**Computed transverse speed of sound and elastic constant C44 of selected crystals that contain beryllium**

Listed are 15 crystals that contain beryllium together with their transverse speed of sound and elastic constant C44. The values were calculated in GPAW with PBE. Whether each of these crystals can actually be synthesized is not shown by such calculations. Some are known only as hypothetical structures.

| crystal | structure | transverse speed of sound (km/s) | C44 (GPa) |
|---|---|---|---|
| ZnBeHgTe3 | P3m1 | 1.82 | 18.4 |
| ZnBeCdTe3 | P3m1 | 1.97 | 18.6 |
| HfBe5 | P6/mmm | 4.38 | 159.7 |
| ZrBe5 | P6/mmm | 5.50 | 158.1 |
| BeGeAs2 | I-42d | 3.31 | 62.3 |
| BeSiAs2 | I-42d | 3.79 | 69.5 |
| MgZnBeTe3 | P3m1 | 2.08 | 16.4 |
| ZnBe5 | P6/mmm | 5.39 | 102.2 |
| Be2HgTe2Se | I-4m2 | 2.10 | 33.5 |
| NaBeAs | P6_3/mmc | 3.25 | 16.4 |
| LiBeP | P4/nmm | 4.65 | 41.6 |
| ZnBeS2 | P3m1 | 3.60 | 37.4 |
| BePdF6 | R-3 | 3.11 | 55.9 |
| BeCd2Te2Se | P3m1 | 1.81 | 15.0 |
| BeSnAs2 | R3m | 2.75 | 33.1 |

Of all entries, the elastic constant C44 is highest for HfBe5 and lowest for BeCd2Te2Se, the values being 159.7 GPa and 15.0 GPa respectively. For most pairs of crystals in the table, the one with the higher transverse speed of sound also has the higher elastic constant C44. The tendency does not hold for NaBeAs and Be2HgTe2Se. With a transverse speed of sound of 3.25 km/s, NaBeAs exceeds Be2HgTe2Se (2.10 km/s) in this respect, but its elastic constant C44 of 16.4 GPa is lower than that of Be2HgTe2Se, which is 33.5 GPa.